**A look at films with (11-20) faces that contain platinum through their surface energy and density of states near the Fermi level**

Using VASP 6.6.1 and the PBE method, we computed the surface energy and density of states near the Fermi level for 11 films with (11-20) faces that contain platinum, and the table gathers them in one place.

| crystal | crystal structure | film | surface energy (J/m²) | DOS within 0.2 eV of the Fermi level (states/eV per atom) |
|---|---|---|---|---|
| PtAs2(11-20) | CdI2 type | 3.6 Å | 0.34 | 0.43 |
| GaHg2PtPb2(11-20) | R-3m | 9.5 Å | 0.40 | 0.42 |
| MgPtO2(11-20) | R-3m | 4.5 Å | 0.92 | 0.93 |
| Al3CuPt(11-20) | P3m1 | 6.4 Å | 1.19 | 0.34 |
| CoPtSi4(11-20) | R-3m | 7.8 Å | 1.34 | 0.42 |
| Cu3AgPt(11-20) | R3m | 5.5 Å | 1.38 | 0.44 |
| LiPt(11-20) | WC type | 6.9 Å | 1.45 | 0.51 |
| NiPtSi(11-20) | P3m1 | 7.8 Å | 1.67 | 0.57 |
| CoNiPt2Si2(11-20) | R3m | 3.9 Å | 1.72 | 0.82 |
| FeNi2Pt(11-20) | P-6m2 | 5.3 Å | 1.96 | 1.15 |
| NiPt(11-20) | R-3m | 9.5 Å | 1.98 | 1.60 |

As a rule of thumb, the surface energy follows the density of states near the Fermi level here. A crystal whose density of states near the Fermi level is higher mostly has a surface energy that is higher. Compare PtAs2(11-20) and Al3CuPt(11-20): the density of states near the Fermi level is higher for PtAs2(11-20) (0.43 states/eV per atom, against 0.34 states/eV per atom), while the surface energy is lower (0.34 J/m², against 1.19 J/m²). The tendency does not hold for MgPtO2(11-20) and Cu3AgPt(11-20) either. Here MgPtO2(11-20) is the crystal with the higher density of states near the Fermi level, 0.93 states/eV per atom as opposed to 0.44 states/eV per atom, while its surface energy (0.92 J/m²) is lower than that of Cu3AgPt(11-20) (1.38 J/m²). No crystal here exceeds NiPt(11-20) in density of states near the Fermi level, which reaches 1.60 states/eV per atom, and none falls below Al3CuPt(11-20), at 0.34 states/eV per atom. If we separate the 4 crystals that contain nickel from the rest, the mean density of states near the Fermi level comes to 1.03 states/eV per atom for that group and 0.50 states/eV per atom for the others.